Minimum direct gap, electron affinity and ionisation energy computed for films with (100) faces that contain selenium

Listed below are 10 films with (100) faces that contain selenium with their minimum direct gap, electron affinity and ionisation energy, as calculated with PBE in VASP. The geometries used here came from an earlier relaxation with PBEsol.

| crystal | crystal structure | film | minimum direct gap (eV) | electron affinity (eV) | ionisation energy (eV) |
|---|---|---|---|---|---|
| ZrHfSe4(100) | I-4m2 | 5.3 Å | 0.94 | 5.0 | 5.79 |
| Hf2Ti2SeO7(100) | – | 12 Å, Se at the surface | 1.31 | 4.7 | 5.98 |
| PdSeS(100) | Pca2_1 | 5.8 Å | 0.88 | 4.6 | 5.32 |
| Pb4TeSe2S(100) | C2/m | 21.3 Å | 0.68 | 4.5 | 5.06 |
| Sc2GeTe3Se(100) | Imm2 | 14.3 Å | 0.51 | 4.2 | 4.62 |
| Cd3Te2Se(100) | Imm2 | 9.0 Å | 1.47 | 3.9 | 5.38 |
| GePbSeS(100) | Pmn2_1 | 8.0 Å | 0.90 | 3.7 | 4.59 |
| Zn6Te5Se(100) | C2 | 19.1 Å | 1.49 | 3.7 | 5.16 |
| LiAgSe(100) | P2_1 | 12.3 Å | 1.41 | 3.6 | 4.93 |
| Mg2Si2SeO5(100) | – | 12 Å, Se at the surface | 0.79 | 3.1 | 3.94 |

Of the crystals listed, ZrHfSe4(100) had the largest electron affinity, 5.0 eV, and Mg2Si2SeO5(100) had the smallest electron affinity, 3.1 eV. Crystals with a higher ionisation energy tended to have a larger electron affinity as well. Not every crystal followed this tendency. Zn6Te5Se(100), with an ionisation energy of 5.16 eV, had a higher ionisation energy than Sc2GeTe3Se(100) (4.62 eV), yet its electron affinity of 3.7 eV was smaller than the 4.2 eV of Sc2GeTe3Se(100).